For 13 point defects in crystals that contain tungsten, the distance to the site's neighbours and change in volume per atom were calculated with MACE-MPA-0 using MACE and are given below.

| crystal | crystal structure | defect | mean distance to neighbours (Å) | change in volume (%) |
|---|---|---|---|---|
| ReW6 | C2/m | 8.33% V | 2.7159 | −1.0 |
| Ti3WSi8 | Amm2 | Ni-doped, cell of 36 atoms | 2.5027 | −0.5 |
| W2Mo | I4/mmm | Ti-doped, cell of 27 atoms | 2.7534 | 0.1 |
| WSiGe2O8 | Immm | 6.25% N | 1.8999 | 0.3 |
| WMoSi4 | Cmme | 4.17% Ge | 2.6492 | 0.5 |
| WMo2 | I4/mmm | Nb-doped, cell of 27 atoms | 2.7593 | 0.6 |
| W | bcc | 6.25% Nb | 2.7664 | 0.9 |
| NbCrW2N4 | P3m1 | 4.17% S | 2.3003 | 1.5 |
| W3Mo | Cmmm | 8.33% Zr | 2.8057 | 1.8 |
| WMoC2 | Pmm2 | 25% B | 2.2149 | 2.3 |
| NbWCN | Pmm2 | 25% Bi | 2.4297 | 6.4 |
| WMoO6 | P4mm | 4.17% P, +1.5% biaxial strain in the (001) plane | 2.2708 | 6.4 |
| WMo3N4 | P-3m1 | 16.7% Bi | 2.7522 | 10.7 |

- Of the crystals listed, W3Mo with 8.33% Zr has the largest distance to the site's neighbours (2.8057 Å) and WSiGe2O8 with 6.25% N the smallest (1.8999 Å).
- No clear link between the distance to the site's neighbours and the change in volume per atom is apparent in these data.
- For W with 6.25% Nb and WMo3N4 with 16.7% Bi, the distance to the site's neighbours is 2.7664 Å and 2.7522 Å, nearly the same, whereas the change in volume per atom is 0.9 % and 10.7 %.